The 9 crystals that contain nitrogen in the table below are compared by their band gap and longitudinal speed of sound. Every entry is a calculated value, obtained with PBE as implemented in the unnamed plane-wave code.

| crystal | structure | band gap (eV) | longitudinal speed of sound (km/s) |
|---|---|---|---|
| NbN | I4_1md | 0.321 | 8.764 |
| HfTi4N5 | R-3m | 0.000 | 8.323 |
| Sc3InN4 | I4/mmm | 0.669 | 8.207 |
| TaNb3N4 | Pmm2 | 0.420 | 8.057 |
| Mg4Si3SnN8 | P3m1 | 0.782 | 8.030 |
| TiTaN2 | I4_1/amd | 0.000 | 7.073 |
| ScAlIn2N4 | Cm | 1.140 | 6.460 |
| ZrSiN2O | P2_1 | 3.144 | 6.367 |
| HfSiN2O | P2_1 | 3.602 | 5.327 |

The spread in longitudinal speed of sound is bounded by HfSiN2O, at 5.327 km/s, and NbN, at 8.764 km/s. Broadly speaking, band gap and longitudinal speed of sound move in opposite directions in this table. One departure from the rule concerns Sc3InN4 and TiTaN2. Although Sc3InN4 has the larger band gap (0.669 eV, compared with 0.000 eV), its longitudinal speed of sound of 8.207 km/s is higher than the 7.073 km/s of TiTaN2. Averaged over the 3 crystals that contain silicon, the longitudinal speed of sound is 6.575 km/s. For the remainder, the average is 7.814 km/s.